We calculated the volume per atom, lattice parameter b and density of 8 crystals of space group Pm using rSCAN as implemented in GPAW, and the results are collected in the following table.

```
crystal       volume per atom (Å³)  b (Å)  density (g/cm³)
Al2Ga2AsP3                  21.079  3.908             3.56
AlGa2InP4                   21.714  3.931             3.87
Ga4TeSeS2                   26.172  3.844             4.36
Al2Ga2Sb2AsP                25.243  4.146             4.46
GaIn3SbP3                   26.415  4.194             4.94
AlGa2BN4                     9.786  3.014             4.95
Ga2In2Sb2AsP                27.921  4.282             5.34
Ni3PdSi4                    12.683  3.382             6.46
```

Of all entries, Ga2In2Sb2AsP shows the largest lattice parameter b, 4.282 Å, and AlGa2BN4 the smallest, 3.014 Å. The lattice parameter b and the volume per atom tend to increase together, so that crystals whose lattice parameter b is larger mostly show a larger volume per atom. Not all pairs follow the trend. For AlGa2InP4, the lattice parameter b is larger than for Ga4TeSeS2 (3.931 Å against 3.844 Å), while the volume per atom of AlGa2InP4 (21.714 Å³) is smaller than that of Ga4TeSeS2 (26.172 Å³). For the 5 crystals that contain phosphorus, the mean lattice parameter b amounts to 4.092 Å, whereas the other crystals have a mean of 3.413 Å.